### Calculated mean nearest-neighbour distance, density and formation energy for crystals of space group Fm-3m

The table below holds calculated values of mean nearest-neighbour distance, density and formation energy for 18 crystals of space group Fm-3m. All of them come from r2SCAN runs in VASP 6.6.1.

| crystal | mean nearest-neighbour distance (Å) | density (g/cm³) | formation energy (eV/atom) |
|---|---|---|---|
| HfVF6 | 1.998 | 4.287 | -3.7433 |
| Ba2ZrHfO6 | 2.258 | 7.255 | -3.7038 |
| Ba2HfTiO6 | 2.180 | 7.311 | -3.6015 |
| K2NbVO6 | 2.077 | 4.475 | -2.5846 |
| Rb2NbVO6 | 2.107 | 5.541 | -2.4635 |
| Na2NiF6 | 1.966 | 3.499 | -2.3536 |
| Sr2SnPbO6 | 2.220 | 6.938 | -2.1549 |
| Cs2NaBiCl6 | 2.931 | 3.689 | -1.8619 |
| NiWPb2O6 | 2.115 | 9.966 | -1.7208 |
| Rb2TaBr6 | 2.829 | 4.632 | -1.6101 |
| K2GeBr6 | 2.754 | 3.718 | -1.3371 |
| K2CuPbBr6 | 2.862 | 4.237 | -1.2962 |
| Ba2MgWSe6 | 2.736 | 5.940 | -1.2345 |
| Ca6SiSnN2 | 2.623 | 3.031 | -0.8512 |
| LaH3 | 2.409 | 5.472 | -0.6876 |
| Ag2SnBr6 | 2.816 | 5.019 | -0.4782 |
| TaNi3 | 2.513 | 12.129 | -0.1458 |
| AuBi3 | 3.306 | 12.295 | 0.2643 |

Crystals with a higher formation energy mostly have a larger mean nearest-neighbour distance as well. Compare LaH3 with Cs2NaBiCl6: LaH3 has the higher formation energy (-0.6876 eV/atom versus -1.8619 eV/atom) but the smaller mean nearest-neighbour distance (2.409 Å versus 2.931 Å). TaNi3 and Rb2TaBr6 form one more exception. TaNi3 has the higher formation energy, -0.1458 eV/atom against -1.6101 eV/atom, but the mean nearest-neighbour distance of TaNi3, at 2.513 Å, is smaller than the 2.829 Å we find for Rb2TaBr6. AuBi3 has the highest formation energy in the table, 0.2643 eV/atom, and HfVF6 the lowest, -3.7433 eV/atom. We split the table: the 3 crystals that contain hafnium average -3.6829 eV/atom in formation energy, the others -1.3677 eV/atom.